### Table of distance to the site's neighbours and density of states near the Fermi level for point defects in crystals that contain indium

The table below lists the distance to the site's neighbours and density of states near the Fermi level of 7 point defects in crystals that contain indium, as calculated with PBEsol in VASP 6.6.1.

```
crystal  crystal structure    defect  mean distance to neighbours (Å)  DOS within 0.4 eV of the Fermi level (states/eV per atom)
GaInTe2                 Pm  16.7% Cd                           2.9890                                                        0.4
Ti3InC               Pm-3m    25% Mg                           2.9763                                                        0.7
In7Pt3               Im-3m  7.14% Hg                           2.8284                                                        0.3
MnAlIn                Fmmm    25% Ge                           2.7925                                                        0.6
In2SbP                 R3m  7.14% Sn                           2.7259                                                        0.1
In4Sb3N              P-4m2    25% Cd                           2.3528                                                        0.2
Al3InC3              P-6m2  8.33% Sn                           2.1799                                                        0.2
```

As the density of states near the Fermi level increases, the distance to the site's neighbours mostly increases too. Not every pair follows this pattern. For Al3InC3 with 8.33% Sn the density of states near the Fermi level is 0.2 states/eV per atom and for In2SbP with 7.14% Sn it is 0.1 states/eV per atom, so Al3InC3 with 8.33% Sn has the higher density of states near the Fermi level, yet the distance to the site's neighbours of Al3InC3 with 8.33% Sn, 2.1799 Å, is smaller than the 2.7259 Å of In2SbP with 7.14% Sn. The distance to the site's neighbours ranges from 2.1799 Å for Al3InC3 with 8.33% Sn to 2.9890 Å for GaInTe2 with 16.7% Cd.